The table lists the volume per atom, band gap, effective electron mass and density of 6 crystals of space group I4/mmm, as calculated with LDA in CP2K.

| crystal | volume per atom (Å³) | band gap (eV) | electron mass (mₑ) | density (g/cm³) |
|---|---|---|---|---|
| Bi2SeO2 | 18.14 | 0.3 | 0.1 | 9.7 |
| ZnCd2Br4F2 | 28.56 | 1.6 | 0.3 | 4.2 |
| Mg3Zn2S5 | 16.53 | 0.4 | 0.5 | 3.7 |
| Mg4ZnO5 | 9.30 | 2.6 | 0.3 | 4.3 |
| Na2MnF4 | 13.49 | 0.8 | 0.6 | 3.1 |
| Mg2ZnO3 | 9.34 | 2.3 | 0.3 | 4.8 |

- Of all entries, Mg4ZnO5 has the largest band gap, at 2.6 eV, while Bi2SeO2 has the smallest, at 0.3 eV.
- Where the volume per atom is larger, the band gap is mostly smaller.
- One exception is given by ZnCd2Br4F2, whose volume per atom (28.56 Å³) is larger than that of Mg3Zn2S5 (16.53 Å³) while its band gap (1.6 eV) is larger than that of Mg3Zn2S5 (0.4 eV).
- Among the crystals, 3 contain magnesium. Their mean band gap is 1.8 eV, against 0.9 eV for the remainder.

Volumes obtained with LDA are usually slightly smaller than measured ones, so that densities come out slightly too high.